The work function, surface energy and density of states near the Fermi level given here for 13 films with (111) faces were obtained by calculation, with PBEsol as the method and VASP as the code.

```
crystal,crystal structure,film,work function (eV),surface energy (J/m²),DOS within 0.2 eV of the Fermi level (states/eV per atom)
Ga2Au(111),antifluorite,3.5 Å,4.3,0.67,0.373
MgAg3(111),Cu3Au type,7.1 Å,4.3,1.00,0.448
Al2Pt(111),antifluorite,13.6 Å,4.2,1.33,0.459
NiCu3(111),Cu3Au type,8.2 Å,5.0,1.80,0.503
LaIn3(111),Cu3Au type,10.9 Å,3.6,0.83,0.545
TiPd3(111),Cu3Au type,4.5 Å,5.1,1.86,0.916
AlPt3(111),Cu3Au type,4.5 Å,5.3,1.95,0.952
CoCu3(111),Cu3Au type,6.1 Å,4.9,1.81,1.121
AlFe3(111),Cu3Au type,4.2 Å,4.9,2.31,1.147
AlCo3(111),Cu3Au type,8.1 Å,4.8,2.07,1.380
PtRu3(111),Cu3Au type,4.4 Å,5.3,2.46,1.498
Zr(111),fcc,10.3 Å,4.4,1.68,1.586
Ni3Pt(111),Cu3Au type,8.3 Å,5.4,2.09,1.661
```

The highest density of states near the Fermi level in this set belongs to Ni3Pt(111) (1.661 states/eV per atom), and the lowest density of states near the Fermi level belongs to Ga2Au(111) (0.373 states/eV per atom). In general, a higher density of states near the Fermi level goes along with a higher surface energy in these crystals, with some exceptions. Not every pair fits the tendency. The density of states near the Fermi level of Zr(111) (1.586 states/eV per atom) is higher than that of AlPt3(111) (0.952 states/eV per atom), but the surface energy of Zr(111), 1.68 J/m², is lower than the 1.95 J/m² found for AlPt3(111). Likewise, LaIn3(111) has a higher density of states near the Fermi level than Al2Pt(111) (0.545 states/eV per atom against 0.459 states/eV per atom), and still the surface energy of LaIn3(111) is lower, with 0.83 J/m² compared with 1.33 J/m².